In this exercise we look at 20 films that contain yttrium. For each one, the band gap and ionisation energy were calculated with PBE, using SIESTA.

| crystal | crystal structure | film | band gap (eV) | ionisation energy (eV) |
|---|---|---|---|---|
| LaYSc2In2N6(110) | – | 10 Å, La at the surface | 0.50 | 2.662 |
| Y2ScAlN4(11-20) | R3m | 8.2 Å | 0.62 | 2.742 |
| YSc5N6(100) | C2/m | 9.7 Å | 0.41 | 3.004 |
| Y2Pt2BiSb(11-20) | R3m | 4.7 Å | 0.29 | 3.253 |
| Y2O3(0001) | R-3c | 10.1 Å | 2.88 | 3.328 |
| Y2ScInN4(100) | I-4m2 | 7.2 Å | 1.08 | 3.461 |
| YSc2InN4(100) | I-4m2 | 11.7 Å | 0.87 | 3.481 |
| NaYO2(11-20) | R-3m | 5.1 Å | 2.06 | 3.535 |
| YAl3N4(100) | C2/m | 19.8 Å | 1.16 | 3.612 |
| YSc2In2N5(010) | Imm2 | 9.4 Å | 1.35 | 3.721 |
| YScIn2N4(010) | C2/m | 6.7 Å | 0.31 | 3.833 |
| LaYO3(11-20) | P3m1 | 7.6 Å | 3.31 | 3.961 |
| LaYCu2O4(11-20) | – | 8 Å, Y at the surface | 2.30 | 4.339 |
| YSc2GaIn2N6(110) | – | 10 Å, Ga at the surface | 0.44 | 4.448 |
| Ba2YTaO6(110) | Fm-3m | 12.0 Å | 2.71 | 4.881 |
| Y2ScNbO7(010) | Cm | 14.4 Å | 3.70 | 5.259 |
| YOF(0001) | R-3m | 12.5 Å | 4.55 | 6.092 |
| LuYV2O8(100) | I-4m2 | 3.6 Å | 3.18 | 6.871 |
| YNbO4(001) | P2/c | 5.3 Å | 3.95 | 7.079 |
| YF3(10-10) | P-3m1 | 13.6 Å | 7.17 | 8.716 |

The ionisation energy ranges from 2.662 eV for LaYSc2In2N6(110) up to 8.716 eV for YF3(10-10). In most rows, the band gap is larger when the ionisation energy is higher. This is a tendency rather than a strict rule.

Compare YSc2GaIn2N6(110) and Y2O3(0001). YSc2GaIn2N6(110) has the higher ionisation energy, 4.448 eV against 3.328 eV. But its band gap, 0.44 eV, is smaller than the 2.88 eV of Y2O3(0001). The 9 crystals that contain nitrogen have a mean ionisation energy of 3.440 eV. For the others, the mean is 5.210 eV.